# Films with (11-20) faces that contain oxygen and their calculated band gap, surface energy, ionisation energy and mean nearest-neighbour distance

The table below lists the band gap, surface energy, ionisation energy and mean nearest-neighbour distance of 9 films with (11-20) faces that contain oxygen. All values were calculated with r2SCAN in VASP.

```
crystal,crystal structure,film,band gap (eV),surface energy (J/m²),ionisation energy (eV),mean nearest-neighbour distance (Å)
Al2O3(11-20),R3m,7.5 Å,3.972,1.76,6.953,1.7879
PbSbAsO6(11-20),P312,5.2 Å,3.523,0.73,6.911,1.8570
KClO3(11-20),R3m,11.4 Å,5.856,0.18,6.780,1.7505
MgSiO3(11-20),R3c,9.7 Å,4.351,1.40,6.760,1.7313
CdO(11-20),wurtzite,5.5 Å,1.128,0.97,5.874,2.1420
ZnCdO2(11-20),R3m,5.1 Å,1.321,0.90,5.738,1.9506
MgO(11-20),wurtzite,5.0 Å,3.375,1.60,5.596,1.9167
LaCuO2(11-20),R-3m,9.6 Å,2.138,0.84,3.476,1.9313
BaSrO2(11-20),P-6m2,5.5 Å,1.215,0.95,2.277,2.4061
```

Among the crystals in the table, Al2O3(11-20) has the highest ionisation energy (6.953 eV) and BaSrO2(11-20) has the lowest ionisation energy (2.277 eV). Looking down the table, one sees that the mean nearest-neighbour distance mostly runs opposite to the ionisation energy: crystals with a higher ionisation energy usually have a smaller mean nearest-neighbour distance. The trend does not hold for Al2O3(11-20) and MgSiO3(11-20). Although Al2O3(11-20) has the higher ionisation energy of the two (6.953 eV against 6.760 eV), its mean nearest-neighbour distance is larger than that of MgSiO3(11-20) (1.7879 Å against 1.7313 Å).